We calculated density and mean nearest-neighbour distance for 10 crystals of two elements with PBEsol, running VASP. The values follow. Mean atomic masses come from the formulas, not from the calculations.

```
crystal,density (g/cm³),mean nearest-neighbour distance (Å),mean atomic mass (u)
Au3Sn (Imm2),15.71,2.821,177.4
ZrHf9 (P-6m2),13.03,3.088,169.8
MgHg2 (I4/mmm),11.13,2.920,141.8
TaCo7 (P4/mmm),11.11,2.447,74.2
KW (CsCl type),7.91,3.121,111.5
HgS (P6_3/mmc),7.73,2.497,116.3
YSb2 (P6/mmm),7.05,3.113,110.8
WF3 (R-3c),6.35,2.018,60.2
NbP2 (P6/mmm),5.99,2.524,51.6
AgC6 (P6/mmm),3.19,1.686,25.7
```

A higher mean atomic mass tends to go with a higher density, though not without exceptions. The tendency fails for HgS and TaCo7: mean atomic mass 116.3 u against 74.2 u, density 7.73 g/cm³ against 11.11 g/cm³. The crystal with the higher mean atomic mass, HgS, has the lower density. HgS is less dense than TaCo7 despite heavier atoms. Its atoms take up more room, at 25.0 Å³ against 11.1 Å³ per atom, and that accounts for the difference.